This table gathers calculated values of density of states near the Fermi level, Fermi velocity and formation energy for 7 crystals of space group Imm2. The calculations used PBE and were run in VASP.

```
crystal   DOS within 0.2 eV of the Fermi level (states/eV per atom)  mean Fermi velocity (×10⁵ m/s)  formation energy (eV/atom)
ZrHf2V                                                        1.377                             2.2                       0.135
MnCoRu2                                                       1.194                             2.6                       0.170
HfMoP2                                                        0.199                             2.9                      -0.937
Nb2CS                                                         0.217                             3.0                      -0.687
TaNbC2                                                        0.840                             3.1                      -0.218
TaNbBiAs                                                      0.296                             3.8                      -0.048
NbW2Mo                                                        0.426                             7.5                      -0.066
```

The density of states near the Fermi level and the formation energy broadly rise together: where the density of states near the Fermi level is higher, the formation energy is mostly higher. The trend does not hold for TaNbC2 and TaNbBiAs. Although TaNbC2 has the higher density of states near the Fermi level (0.840 states/eV per atom versus 0.296 states/eV per atom), its formation energy of -0.218 eV/atom is lower than the -0.048 eV/atom of TaNbBiAs. In this set, the formation energy spans -0.937 eV/atom (HfMoP2) to 0.170 eV/atom (MnCoRu2).